We report the surface energy, mean nearest-neighbour distance and minimum direct gap of 6 films with (10-11) faces that contain oxygen. Each value was calculated with PBEsol, as implemented in Quantum ESPRESSO.

```
crystal	crystal structure	film	surface energy (J/m²)	mean nearest-neighbour distance (Å)	minimum direct gap (eV)
GaInO3(10-11)	R-3	8.6 Å	1.648	1.9219	1.265
SrSb2O6(10-11)	P-31m	3.5 Å	0.896	1.9993	2.115
TiZnO3(10-11)	R-3	8.4 Å	1.157	1.8558	2.775
CdTiO3(10-11)	R-3	8.7 Å	1.086	1.9075	2.723
TiO2(10-11)	P3_221	7.8 Å	0.276	1.8056	3.591
La2SO2(10-11)	P-3m1	9.3 Å	0.606	2.4713	2.974
```

- Crystals with a larger minimum direct gap tend to have a lower surface energy.
- TiZnO3(10-11) departs from this trend. Its minimum direct gap is larger than that of SrSb2O6(10-11) (2.775 eV against 2.115 eV), yet its surface energy is higher (1.157 J/m² against 0.896 J/m²).
- The 3 crystals that contain titanium have a mean minimum direct gap of 3.030 eV, compared with 2.118 eV for the others.
- TiO2(10-11) has the largest minimum direct gap in the table, and GaInO3(10-11) has the smallest minimum direct gap.